Calculations with r2SCAN in VASP 6.6.1 give the effective hole mass, formation energy and band gap of the 12 crystals of space group C2 shown in the table.

```
crystal	hole mass (mₑ)	formation energy (eV/atom)	band gap (eV)
MgGe3O7	3.944	-2.039	3.56
Si6GeSnO16	3.374	-2.683	4.73
LuYSc2Ta4O16	2.095	-3.507	4.30
Li4TiCO6	2.036	-2.379	4.68
V4WMoO16	1.886	-2.355	1.18
Li3Cu5O4	1.095	-1.026	1.64
Mg3BeGe4P8	0.321	-0.344	1.38
Al2GaIn5Te8	0.289	-0.406	0.52
Zn2Ge2AsP3	0.210	-0.269	1.35
Zn3Cd6HgTe8Se2	0.195	-0.552	0.93
In7As2P5	0.129	-0.375	0.75
Al2In3Sb5	0.113	-0.249	0.79
```

The formation energy is highest for Al2In3Sb5 and lowest for LuYSc2Ta4O16, at −0.249 eV/atom and −3.507 eV/atom respectively. Crystals with a higher formation energy tend to have a smaller effective hole mass.

An exception: Mg3BeGe4P8 has a higher formation energy than Zn3Cd6HgTe8Se2 (−0.344 eV/atom and −0.552 eV/atom), but the effective hole mass of Mg3BeGe4P8, 0.321 mₑ, is larger than that of Zn3Cd6HgTe8Se2, 0.195 mₑ. The mean formation energy is −2.332 eV/atom over the 6 crystals that contain oxygen and −0.366 eV/atom over the rest.